The volume per atom and Young's modulus in this table came from MACE-MPA-0 calculations run in MACE, one for each of the 10 crystals that contain gallium.

| crystal | volume per atom (Å³) | Young's modulus (GPa) |
|---|---|---|
| GaAlN2 (P3m1) | 11.20 | 261.8 |
| NbGaCo2 (P4/mmm) | 13.15 | 184.8 |
| Al2GaPt2 (P3m1) | 16.31 | 160.3 |
| Sc7Ga5Ge6O30 (P1) | 12.43 | 150.8 |
| Sc3Al2GaN6 (Cm) | 12.58 | 145.1 |
| Ga5As2P3 (R3m) | 21.95 | 102.5 |
| Sc2AlGaS6 (R3) | 19.67 | 84.7 |
| AlGaIn6P8 (Pm) | 25.21 | 80.8 |
| Zn4Al7Ga (R3m) | 17.76 | 61.4 |
| GaIn5Sb3As3 (Cm) | 31.88 | 50.7 |

On the whole, volume per atom and Young's modulus pulled in opposite directions here. Where the volume per atom was larger, the Young's modulus was mostly lower. An exception we marked was NbGaCo2. Its volume per atom of 13.15 Å³ was larger than the 12.43 Å³ of Sc7Ga5Ge6O30, but its Young's modulus of 184.8 GPa came out higher than the 150.8 GPa of Sc7Ga5Ge6O30. Looking down the volume per atom column, GaIn5Sb3As3 came out on top with 31.88 Å³, while GaAlN2 was at the other end with 11.20 Å³.